In this exercise we look at 11 point defects in crystals that contain scandium. Their distance to the site's neighbours, density of states near the Fermi level and change in volume per atom were calculated with r2SCAN+SOC, using the unnamed plane-wave code, and are listed in the table.

```
crystal   crystal structure                      defect  mean distance to neighbours (Å)  DOS within 0.4 eV of the Fermi level (states/eV per atom)  change in volume (%)
Sc2C              CdI2 type   W-doped, cell of 27 atoms                            2.031                                                        0.8                  -2.8
Sc                      fcc  Ta-doped, cell of 27 atoms                            3.156                                                        1.6                  -1.8
Sc7P3                P6_3mc  Nb-doped, cell of 40 atoms                            2.654                                                        0.8                  -0.9
Sc9ZrIn2             P4/mmm  Hf-doped, cell of 24 atoms                            3.199                                                        1.3                  -0.5
ScAl2           cubic Laves  Zr-doped, cell of 24 atoms                            3.153                                                        0.5                  -0.4
Sc5Ge3             P6_3/mcm  Hf-doped, cell of 32 atoms                            2.865                                                        0.6                  -0.3
ScInPdPt              F-43m  Tl-doped, cell of 32 atoms                            2.882                                                        0.5                   0.3
ScS               rock salt  Se-doped, cell of 32 atoms                            2.719                                                        0.5                   1.0
Sc2AlSi2             P4/mbm  Cd-doped, cell of 30 atoms                            2.686                                                        0.3                   1.1
ThSc3As4              Pm-3m                    12.5% Sn                            2.927                                                        0.3                   2.4
Sc3InN                Pm-3m   P-doped, cell of 40 atoms                            2.410                                                        0.5                   3.7
```

On the whole, the change in volume per atom is smaller where the density of states near the Fermi level is higher. P-doped Sc3InN goes against this tendency. Its density of states near the Fermi level is higher than that of Cd-doped Sc2AlSi2 (0.5 states/eV per atom against 0.3 states/eV per atom), yet its change in volume per atom, 3.7 %, is larger than the 1.1 % of Cd-doped Sc2AlSi2. Of all the crystals listed, P-doped Sc3InN has the largest change in volume per atom (3.7 %) and W-doped Sc2C the smallest (-2.8 %).